Table of density and formation energy for crystals that contain indium

For 18 crystals that contain indium, the density and formation energy were calculated with PET-MAD-S 1.6, using UPET. The table collects the results.

| crystal | density (g/cm³) | formation energy (eV/atom) |
|---|---|---|
| Sc2GaInSe6 (P-3m1) | 4.772 | -1.032 |
| In4TeS3 (P2_1) | 5.231 | -0.613 |
| ScTaInC (P-6m2) | 8.798 | -0.585 |
| In2TeS (Pmn2_1) | 5.514 | -0.532 |
| AlInAsP (R3m) | 4.234 | -0.477 |
| Ga3In2N5 (C2) | 6.543 | -0.422 |
| AlIn5P6 (P3m1) | 4.388 | -0.413 |
| AlGa2InSbAs3 (Pm) | 5.074 | -0.387 |
| ScIn2BN4 (P3m1) | 5.420 | -0.376 |
| GaIn2N3 (Imm2) | 6.714 | -0.269 |
| AlGa2In3Sb4P2 (C2) | 5.109 | -0.267 |
| Al3InSb4 (Pm) | 4.603 | -0.242 |
| Ga3InSb4 (P3m1) | 5.533 | -0.208 |
| AlIn2Sb3 (P-3m1) | 6.488 | -0.019 |
| In3Sb2N (P3m1) | 5.995 | 0.145 |
| In2SbN (R3m) | 6.363 | 0.195 |
| InSi (zinc blende) | 4.306 | 0.486 |
| In2SbN (P4/mmm) | 7.134 | 0.754 |

The highest density belongs to ScTaInC (8.798 g/cm³), the lowest density to AlInAsP (4.234 g/cm³). Knowing the density of a crystal here says little about its formation energy.

AlInAsP and InSi have nearly the same density, 4.234 g/cm³ and 4.306 g/cm³, but clearly different formation energies: -0.477 eV/atom and 0.486 eV/atom. Averaged over the 3 crystals that contain phosphorus, the density is 4.577 g/cm³. For the remaining crystals it is 5.899 g/cm³.